## Bulk modulus, density and maximum zone-centre phonon frequency without LO shift for a set of crystals of space group I4/mmm that contain germanium

Here are the bulk modulus, density and maximum zone-centre phonon frequency without LO shift I calculated for 14 crystals of space group I4/mmm that contain germanium, using PBEsol as implemented in the unnamed plane-wave code. Unlike the other columns, the mean atomic mass was not calculated but simply taken from the formula.

| crystal | bulk modulus (GPa) | mean atomic mass (u) | density (g/cm³) | max. phonon at Γ, no LO shift (cm⁻¹) |
|---|---|---|---|---|
| HfTaGe | 168.72 | 144 | 13.371 | 238.87 |
| W3Ge4 | 208.58 | 120 | 13.353 | 265.26 |
| W2Ge3 | 198.32 | 117 | 12.988 | 229.72 |
| ReGe2 | 188.26 | 110 | 12.481 | 257.65 |
| TaNbGe | 188.11 | 115 | 11.301 | 254.38 |
| TiTaGe | 158.50 | 100 | 10.007 | 275.34 |
| NbGe2 | 155.08 | 79 | 8.255 | 219.75 |
| Sc2FeGe2Sn4 | 82.21 | 85 | 6.800 | 254.64 |
| ZrTiGe | 123.54 | 71 | 6.579 | 273.02 |
| TiVGe | 163.27 | 57 | 6.481 | 326.16 |
| Sc2Ga4FeGe2 | 99.24 | 63 | 6.301 | 314.08 |
| Sc2Zn4FeGe2 | 95.87 | 61 | 6.212 | 275.00 |
| Ge | 61.77 | 73 | 4.981 | 294.35 |
| Sc2Al4FeGe2 | 101.54 | 44 | 4.410 | 398.58 |

Of all the crystals in the table, W3Ge4 has the highest bulk modulus, at 208.58 GPa, while Ge has the lowest, at 61.77 GPa. The bulk modulus and the density broadly go together here, so that a higher bulk modulus usually comes with a higher density.

An example that does not follow the pattern is Sc2Al4FeGe2, whose bulk modulus of 101.54 GPa exceeds the 82.21 GPa of Sc2FeGe2Sn4, while the density of Sc2Al4FeGe2 (4.410 g/cm³) is lower than that of Sc2FeGe2Sn4 (6.800 g/cm³). If you separate out the 4 crystals that contain scandium, their mean bulk modulus is 94.72 GPa, against 161.41 GPa for the remaining ones.